This update covers 6 point defects in crystals that contain cadmium, with the distance to the site's neighbours and change in volume per atom of each calculated with rSCAN in GPAW.

| crystal | crystal structure | defect | mean distance to neighbours (Å) | change in volume (%) |
|---|---|---|---|---|
| Li2ZnCdP2 | P-4m2 | 25% Pb | 2.7737 | 16.5 |
| CdSe | wurtzite | 25% Sb | 2.8213 | 3.6 |
| CdS | rock salt | 12.5% Lu | 2.7178 | 1.6 |
| ZnCd2HgS4 | P3m1 | 25% As | 2.6160 | 1.5 |
| Mg2Zn3CdS6 | P3m1 | 16.7% P | 2.3993 | 0.3 |
| Cd2SeS | P3m1 | 25% Ga | 2.5104 | -2.0 |

At the top end of the change in volume per atom column is Li2ZnCdP2 with 25% Pb (16.5 %), and at the bottom end is Cd2SeS with 25% Ga (-2.0 %). Where the change in volume per atom is larger, the distance to the site's neighbours is usually larger too. The trend does not hold for Li2ZnCdP2 with 25% Pb compared with CdSe with 25% Sb. With 16.5 % against 3.6 %, Li2ZnCdP2 with 25% Pb has the larger change in volume per atom, but its distance to the site's neighbours of 2.7737 Å is smaller than that of CdSe with 25% Sb, which is 2.8213 Å.